Calculations with PBE in SIESTA 5.4.2 gave the band gap and volume per atom shown below for 16 crystals that contain zinc. The mean atomic mass is given for reference. It comes from the formula, not from the calculations.

| crystal | band gap (eV) | volume per atom (Å³) | mean atomic mass (u) |
|---|---|---|---|
| ZnInH3 (cubic perovskite) | 0.000 | 11.756 | 37 |
| Zn2Al3Ni5 (P4/mmm) | 0.000 | 12.057 | 51 |
| Mg2Zn3O5 (R3m) | 1.466 | 12.379 | 32 |
| ZnCu2 (I4/mmm) | 0.000 | 12.542 | 64 |
| MgZn2In2O6 (R3m) | 0.913 | 13.399 | 44 |
| LiZn (Fd-3m) | 0.000 | 14.161 | 36 |
| Ti2ZnPt (P4mm) | 0.000 | 15.751 | 89 |
| YZn5 (P6/mmm) | 0.000 | 16.859 | 69 |
| Ti2ZnSn (Pmmm) | 0.000 | 17.602 | 70 |
| Zn4SeS3 (Cm) | 1.847 | 20.861 | 55 |
| ZnSiAs2 (R3m) | 0.000 | 23.159 | 61 |
| ZnHgS2 (P3m1) | 0.507 | 23.908 | 83 |
| BaCaLiMgZn2 (Pm) | 0.000 | 25.261 | 57 |
| ZnCd7Te4S4 (R3m) | 0.000 | 29.624 | 93 |
| CaZnI2F2 (R-3m) | 2.771 | 33.626 | 66 |
| ZnCd4Te5 (Imm2) | 0.676 | 35.136 | 115 |

ZnCd4Te5 has the largest volume per atom in the table, 35.136 Å³, and ZnInH3 the smallest, 11.756 Å³. Crystals with a higher mean atomic mass mostly have a larger volume per atom as well. Ti2ZnPt departs from the tendency relative to BaCaLiMgZn2: a higher mean atomic mass (89 u against 57 u) with a smaller volume per atom (15.751 Å³ against 25.261 Å³). Likewise, Zn2Al3Ni5 and LiZn do not follow the tendency: although the mean atomic mass of Zn2Al3Ni5 (51 u) is higher than that of LiZn (36 u), the volume per atom of Zn2Al3Ni5 (12.057 Å³) is smaller than that of LiZn (14.161 Å³).

Calculated with PBE, band gaps usually come out below the measured values. Volumes from PBE are usually slightly larger than measured ones. Densities are correspondingly slightly too low.